Properties of crystals of three elements: reflectance at 589 nm and onset of strong absorption

Listed here are 12 crystals of three elements together with their reflectance at 589 nm and onset of strong absorption. All values were obtained from r2SCAN (shifted to the HSEsol gap) calculations carried out in VASP.

| crystal | reflectance at 589 nm (%) | onset of absorption above 10 per μm (eV) |
|---|---|---|
| Mn3TeO6 (R-3) | 11.32 | 4.151 |
| AlCuS2 (I-42d) | 17.98 | 4.151 |
| GeSnO3 (cubic perovskite) | 19.46 | 3.948 |
| Mn3WO6 (R-3) | 19.84 | 2.596 |
| AlCuS2 (Pmn2_1) | 21.01 | 3.269 |
| HfGeO3 (cubic perovskite) | 22.01 | 3.303 |
| ZrGeO3 (cubic perovskite) | 22.80 | 3.280 |
| TiGeO3 (cubic perovskite) | 24.61 | 3.784 |
| Mg2ZnAs2 (P3m1) | 35.93 | 2.327 |
| Mg2HgAs2 (P3m1) | 43.94 | 1.589 |
| Pb3Te2Se (I4/mmm) | 60.18 | 1.552 |
| Ge3Te2Se (I4/mmm) | 76.16 | 0.765 |

There is a general tendency for the reflectance at 589 nm to be lower when the onset of strong absorption is higher. The tendency does not hold for TiGeO3 and Mn3WO6: TiGeO3 has the higher onset of strong absorption of the two, 3.784 eV against 2.596 eV, but its reflectance at 589 nm, 24.61 %, is higher than that of Mn3WO6, 19.84 %.